**Table of band gaps for crystals of space group P4/mmm**

Listed below are 8 crystals of space group P4/mmm. Their band gaps were calculated in Quantum ESPRESSO with WC. Prior structure relaxation: r2SCAN. The mean atomic mass is not a calculated result. It follows from the formula.

<table>
<tr><th>crystal</th><th>mean atomic mass (u)</th><th>band gap (eV)</th></tr>
<tr><td>NaPb3</td><td>161</td><td>0.0</td></tr>
<tr><td>La2ScAlSe6</td><td>82</td><td>0.4</td></tr>
<tr><td>MgNbPt2</td><td>127</td><td>0.0</td></tr>
<tr><td>ScAl2BiO6</td><td>40</td><td>2.4</td></tr>
<tr><td>La2ScAlS6</td><td>54</td><td>1.0</td></tr>
<tr><td>ScInN2</td><td>47</td><td>0.4</td></tr>
<tr><td>Fe4Co5Ni</td><td>58</td><td>0.0</td></tr>
<tr><td>La2ScAlO6</td><td>45</td><td>2.8</td></tr>
</table>

Where mean atomic mass is higher, band gap is mostly smaller. For La2ScAlSe6 the mean atomic mass is higher than for Fe4Co5Ni (82 u, 58 u), but the band gap is larger (0.4 eV, 0.0 eV).